For each of 8 crystals that contain nitrogen, the density of states near the Fermi level and formation energy were calculated with PBE in GPAW 26.7.0 and entered in the table below.

| crystal | DOS within 0.2 eV of the Fermi level (states/eV per atom) | formation energy (eV/atom) |
|---|---|---|
| Nb2CN (P3m1) | 0.701 | −0.38 |
| TaMoN2 (Pnnm) | 0.461 | −0.70 |
| TaNb3N4 (Cmmm) | 0.466 | −0.96 |
| NbN (P6_3/mmc) | 0.691 | −0.98 |
| ZrTaNbN3 (Imm2) | 0.379 | −1.22 |
| Zr2SN (P4/mmm) | 0.544 | −1.26 |
| Zr3N2 (R-3c) | 0.421 | −1.45 |
| Zr2Hf3C2N3 (Cm) | 0.239 | −1.47 |

Nb2CN shows the highest density of states near the Fermi level in the table (0.701 states/eV per atom), Zr2Hf3C2N3 the lowest (0.239 states/eV per atom). On the whole, the formation energy is higher where the density of states near the Fermi level is higher. NbN and TaMoN2 do not fit the pattern. With 0.691 states/eV per atom, NbN has a higher density of states near the Fermi level than TaMoN2 with 0.461 states/eV per atom, yet the formation energy of NbN (−0.98 eV/atom) is lower than that of TaMoN2 (−0.70 eV/atom). For Nb2CN and NbN the density of states near the Fermi level is nearly equal (0.701 states/eV per atom, 0.691 states/eV per atom), while the formation energy differs markedly (−0.38 eV/atom, −0.98 eV/atom). The 4 crystals that contain zirconium have a mean density of states near the Fermi level of 0.396 states/eV per atom, the remainder one of 0.580 states/eV per atom.